Formation energy, density and mean nearest-neighbour distance of crystals that contain vanadium: calculated values

The table below gives the formation energy, density and mean nearest-neighbour distance of 13 crystals that contain vanadium, calculated with optB88-vdW in SIESTA 5.4.2.

```json
[
  {"crystal": "TaNbV2O8", "structure": "C2/m", "formation energy (eV/atom)": -2.9610, "density (g/cm³)": 6.27, "mean nearest-neighbour distance (Å)": 1.9984},
  {"crystal": "VW", "structure": "CsCl type", "formation energy (eV/atom)": -0.0919, "density (g/cm³)": 13.29, "mean nearest-neighbour distance (Å)": 2.6712},
  {"crystal": "MgV2ZnF10", "structure": "C2", "formation energy (eV/atom)": -3.1283, "density (g/cm³)": 3.60, "mean nearest-neighbour distance (Å)": 1.9331},
  {"crystal": "Sc2NbVSi4", "structure": "Pm", "formation energy (eV/atom)": -0.6078, "density (g/cm³)": 4.42, "mean nearest-neighbour distance (Å)": 2.5323},
  {"crystal": "VAlO4", "structure": "P6_3mc", "formation energy (eV/atom)": -2.7969, "density (g/cm³)": 1.81, "mean nearest-neighbour distance (Å)": 1.7221},
  {"crystal": "VMo", "structure": "CsCl type", "formation energy (eV/atom)": -0.1338, "density (g/cm³)": 8.40, "mean nearest-neighbour distance (Å)": 2.6621},
  {"crystal": "V2W2Te7Se", "structure": "Pm", "formation energy (eV/atom)": -0.1815, "density (g/cm³)": 7.83, "mean nearest-neighbour distance (Å)": 2.7042},
  {"crystal": "Mg2VGaP4", "structure": "I-4", "formation energy (eV/atom)": -0.3777, "density (g/cm³)": 2.68, "mean nearest-neighbour distance (Å)": 2.3695},
  {"crystal": "VMoN2", "structure": "R-3m", "formation energy (eV/atom)": -0.9612, "density (g/cm³)": 7.60, "mean nearest-neighbour distance (Å)": 2.0962},
  {"crystal": "LaVO4", "structure": "I4_1/amd", "formation energy (eV/atom)": -3.3457, "density (g/cm³)": 4.54, "mean nearest-neighbour distance (Å)": 1.8549},
  {"crystal": "VRh3", "structure": "P6_3/mmc", "formation energy (eV/atom)": -0.4043, "density (g/cm³)": 10.81, "mean nearest-neighbour distance (Å)": 2.6622},
  {"crystal": "VRu3", "structure": "P6_3/mmc", "formation energy (eV/atom)": -0.1332, "density (g/cm³)": 10.66, "mean nearest-neighbour distance (Å)": 2.6384},
  {"crystal": "V6FeNi", "structure": "Pm-3", "formation energy (eV/atom)": -0.1874, "density (g/cm³)": 6.92, "mean nearest-neighbour distance (Å)": 2.3798}
]
```

The density and the mean nearest-neighbour distance tend to rise together: crystals with a higher density mostly show a larger mean nearest-neighbour distance. An exception can be seen in VMoN2, whose density (7.60 g/cm³) is higher than that of Sc2NbVSi4 (4.42 g/cm³), while its mean nearest-neighbour distance (2.0962 Å) is smaller than that of Sc2NbVSi4 (2.5323 Å). Likewise, LaVO4 has a higher density than Mg2VGaP4, at 4.54 g/cm³ against 2.68 g/cm³, but a smaller mean nearest-neighbour distance, at 1.8549 Å against 2.3695 Å. Of the crystals in the table, VW has the highest density, at 13.29 g/cm³, and VAlO4 has the lowest density, at 1.81 g/cm³. I should add that these calculations say nothing about whether every one of these crystals can be made. Some are known only on paper.